# Computed mean nearest-neighbour distance, effective electron mass and band gap in a set of crystals that contain mercury

Calculations with vdW-DF-cx in SIESTA 5.4.2 gave the mean nearest-neighbour distance, effective electron mass and band gap of 8 crystals that contain mercury, which are collected in the table.

```
crystal	structure	mean nearest-neighbour distance (Å)	electron mass (mₑ)	band gap (eV)
Mg2Cd3Hg3Se8	P222	2.622	0.057	0.5
Cs2Y2Hg2SeS5	Amm2	2.742	0.300	2.0
TiHgCl2O2	Pmm2	2.177	0.835	2.0
Cs2Y2Hg2Se3S3	Cm	2.771	0.265	1.7
CdHgPBr	Pmm2	2.557	0.132	0.9
Mg2Cd3Hg3Te8	P222	2.821	0.054	0.6
Hg2Pb3S5	C2/m	2.816	0.279	0.5
ZnHgSeS	R3m	2.430	0.039	0.3
```

As a tendency, the crystals whose band gap is larger also show a larger effective electron mass. Against the tendency, CdHgPBr shows a larger band gap than Hg2Pb3S5 (0.9 eV against 0.5 eV) together with a smaller effective electron mass (0.132 mₑ against 0.279 mₑ). A mean band gap of 0.7 eV is found for the 3 crystals that contain cadmium, and one of 1.3 eV for the others.